Computed shear modulus, net spin moment per atom, density and longitudinal speed of sound in crystals that contain iron

This table gives calculated values of the shear modulus, net spin moment per atom, density and longitudinal speed of sound for 11 crystals that contain iron. The calculations used PBE as implemented in VASP 6.6.1.

| crystal | shear modulus (GPa) | net moment per atom (μB) | density (g/cm³) | longitudinal speed of sound (km/s) |
|---|---|---|---|---|
| Fe3Co2Pt (P4/mmm) | 82.7 | 2.02 | 10.8 | 5.30 |
| Fe3Co (Fm-3m) | 94.6 | 2.32 | 8.2 | 6.22 |
| FeRh (CsCl type) | 77.3 | 2.11 | 9.7 | 5.56 |
| FeRu (CsCl type) | 94.0 | 1.47 | 10.1 | 5.82 |
| Fe5Ni (Cmmm) | 72.8 | 2.25 | 8.0 | 5.87 |
| Fe3Pd2Pt (P4/mmm) | 82.4 | 1.64 | 11.5 | 5.02 |
| CrFeO3 (R3c) | 89.8 | 0.00 | 5.2 | 7.81 |
| FeCoNi2 (Pmm2) | 80.2 | 1.39 | 8.7 | 5.87 |
| FeSe (wurtzite) | 10.7 | 1.77 | 5.1 | 3.28 |
| AlFeCo2 (Heusler) | 101.1 | 1.25 | 7.2 | 6.70 |
| MnFe (CsCl type) | 96.5 | 1.56 | 8.3 | 6.54 |

On the whole, the longitudinal speed of sound and the shear modulus rise together: where the longitudinal speed of sound is higher, the shear modulus is mostly higher too. One counterexample is Fe5Ni, whose longitudinal speed of sound of 5.87 km/s is higher than that of Fe3Co2Pt (5.30 km/s), although its shear modulus, 72.8 GPa, is lower than the 82.7 GPa of Fe3Co2Pt.

Likewise, the shear modulus of FeRh is lower than that of Fe3Pd2Pt (77.3 GPa and 82.4 GPa), even though FeRh has a higher longitudinal speed of sound (5.56 km/s and 5.02 km/s). Among these crystals, the shear modulus is highest for AlFeCo2 and lowest for FeSe, at 101.1 GPa and 10.7 GPa respectively.